Computed formation energy and minimum optical phonon frequency for crystals that contain niobium

Listed here are 6 crystals that contain niobium together with their formation energy and minimum optical phonon frequency, which were computed with AM05 using VASP.

\begin{tabular}{lrr}
\hline
crystal & formation energy (eV/atom) & min. optical phonon at Γ (cm⁻¹) \\
\hline
NbNi2Si2 (I4/mmm) & -0.6855 & 166.3 \\
NbAlRu2 (P4/mmm) & -0.5667 & 160.4 \\
TaNbRu2 (P4/mmm) & -0.2504 & 109.9 \\
NbAlCu2 (P4/mmm) & -0.1243 & 152.3 \\
HfNb3 (P4/mmm) & 0.0310 & 91.2 \\
TiTaNb2 (P4mm) & 0.0357 & 96.6 \\
\hline
\end{tabular}

The formation energy and the minimum optical phonon frequency tend to move in opposite directions: where the formation energy is higher, the minimum optical phonon frequency is mostly lower. The tendency does not hold for every pair. NbAlCu2 has the higher formation energy (−0.1243 eV/atom against −0.2504 eV/atom for TaNbRu2), yet its minimum optical phonon frequency of 152.3 cm⁻¹ is higher than that of TaNbRu2, at 109.9 cm⁻¹. Of all the crystals in the table, TiTaNb2 shows the highest formation energy (0.0357 eV/atom) and NbNi2Si2 the lowest (−0.6855 eV/atom).